In this table, 8 crystals of space group Pmm2 that contain rhenium appear with their Young's modulus and lattice parameter a. None of the numbers were measured. All were calculated with MACE-MPA-0 in MACE 0.3.16.

```
crystal,Young's modulus (GPa),a (Å)
TaReMo2P4,319.33,3.176
Re3Mo,128.98,2.812
Ir5Re3,506.72,2.762
Ru5Re3,460.98,2.757
Pd5Re3,220.66,2.756
Rh5Re3,375.75,2.740
FeCuRe2,207.80,2.672
Co5Re3,266.61,2.642
```

Of all entries, TaReMo2P4 has the largest lattice parameter a (3.176 Å) and Co5Re3 the smallest (2.642 Å). Knowing the Young's modulus of a crystal here says little about its lattice parameter a. A single element is replaced by the next heavier one from the same group in this series, and the lattice parameter a grows each time: Co5Re3 2.642 Å, Rh5Re3 2.740 Å, Ir5Re3 2.762 Å.